Here we compare 11 point defects in crystals that contain silicon. For each one the table gives the change in volume per atom, density of states near the Fermi level and distance to the site's neighbours. The values come from PBEsol calculations in GPAW.

```
crystal,crystal structure,defect,change in volume (%),DOS within 0.4 eV of the Fermi level (states/eV per atom),mean distance to neighbours (Å)
Si7C,R3,"P-doped, cell of 32 atoms",-0.295,0.21,1.9375
TaSiC2,P3m1,16.7% Al,1.474,0.31,1.9984
Si3Ge2SnC2,Pm,25% P,6.990,0.14,2.3807
Si3C,P-4m2,12.5% As,4.420,0.11,2.4346
CaSi2,R-3m,"Al-doped, cell of 24 atoms",1.440,0.23,2.4646
Si4Ge3Sn,P3m1,25% Al,3.304,0.24,2.4695
CoNiPdSi6,P3m1,"Pt-doped, cell of 36 atoms",1.713,0.21,2.4736
Ni3PtSi4,R3,25% Al,0.477,0.29,2.6417
WSiGe,I4mm,11.1% Sb,1.954,0.21,2.7324
NiSi,P2_13,25% Bi,20.053,0.46,2.7433
TaSi2,P6_222,"As-doped, cell of 27 atoms",0.565,0.31,2.8689
```

NiSi with 25% Bi has the largest change in volume per atom in the table, at 20.053 %. P-doped Si7C has the smallest, at -0.295 %. We find no clear link between the change in volume per atom and the density of states near the Fermi level in these crystals.